We calculate the mean nearest-neighbour distance, density and formation energy of 11 crystals of three elements with PET-MAD-S 1.6, running UPET 0.3.1, and collect the results in this table. The formula alone fixes the mean atomic mass, so this column is not a calculated result.

| crystal | structure | mean nearest-neighbour distance (Å) | mean atomic mass (u) | density (g/cm³) | formation energy (eV/atom) |
|---|---|---|---|---|---|
| TiTaNb2 | Heusler | 2.854 | 103.7 | 9.615 | 0.023 |
| SiGe5N8 | R-3m | 1.900 | 35.9 | 6.236 | -0.251 |
| Li4AgF5 | I4/mmm | 1.946 | 23.1 | 3.612 | -2.652 |
| Pb2SbCl | P4/mmm | 3.115 | 142.9 | 7.456 | -0.402 |
| Ti4C3N | R-3m | 2.145 | 30.2 | 4.985 | -1.312 |
| Rb2MgF4 | I4/mmm | 2.245 | 38.7 | 3.985 | -3.394 |
| GaIn4As5 | I-4 | 2.552 | 90.4 | 5.515 | -0.387 |
| Li2AgSn | F-43m | 2.831 | 60.1 | 5.712 | -0.380 |
| GaAgAu2 | F-43m | 2.822 | 142.9 | 13.720 | 0.007 |
| RbK3Bi8 | P-4m2 | 3.495 | 156.2 | 7.155 | -0.363 |
| LaOs4P12 | Im-3 | 2.377 | 74.8 | 7.915 | -0.696 |

In most cases, a crystal whose mean nearest-neighbour distance is larger also has a higher mean atomic mass. The tendency does not hold for Li2AgSn and GaIn4As5. Although Li2AgSn has a larger mean nearest-neighbour distance (2.831 Å, against 2.552 Å for GaIn4As5), its mean atomic mass of 60.1 u is lower than the 90.4 u of GaIn4As5. At 3.495 Å, the mean nearest-neighbour distance of RbK3Bi8 is the largest in the table. SiGe5N8 sits at the other end with 1.900 Å.